The following table gives the surface energy and minimum direct gap of 13 films with (11-20) faces that contain oxygen. The values are results of PBE calculations carried out in Quantum ESPRESSO 7.5.

```
crystal           crystal structure    film  surface energy (J/m²)  minimum direct gap (eV)
AlInO3(11-20)                   R3c  10.4 Å                    1.2                      1.7
Y2SO2(11-20)                  P-3m1   5.7 Å                    1.2                      2.1
MgZnCdO3(11-20)                P3m1   6.3 Å                    1.2                      1.0
CuScO2(11-20)              P6_3/mmc   8.1 Å                    1.0                      2.2
GaCuO2(11-20)              P6_3/mmc   7.6 Å                    0.9                      0.6
ScInCdO4(11-20)                 R3m   7.0 Å                    0.9                      1.5
ScZnInO4(11-20)                 R3m   3.4 Å                    0.8                      2.3
GaInCu2O4(11-20)              P-3m1   8.0 Å                    0.7                      0.2
Zn3CdO4(11-20)                 P3m1   8.4 Å                    0.7                      1.0
Li2TaNbO6(11-20)                R-3   5.2 Å                    0.7                      3.6
LaAgO2(11-20)                  R-3m   3.8 Å                    0.5                      2.9
HgAs2O6(11-20)                P-31m   5.0 Å                    0.3                      2.6
Cs6IClO2(11-20)               P-6m2  16.2 Å                    0.1                      1.3
```

Whether the minimum direct gap is high or low tells little about the surface energy of these crystals.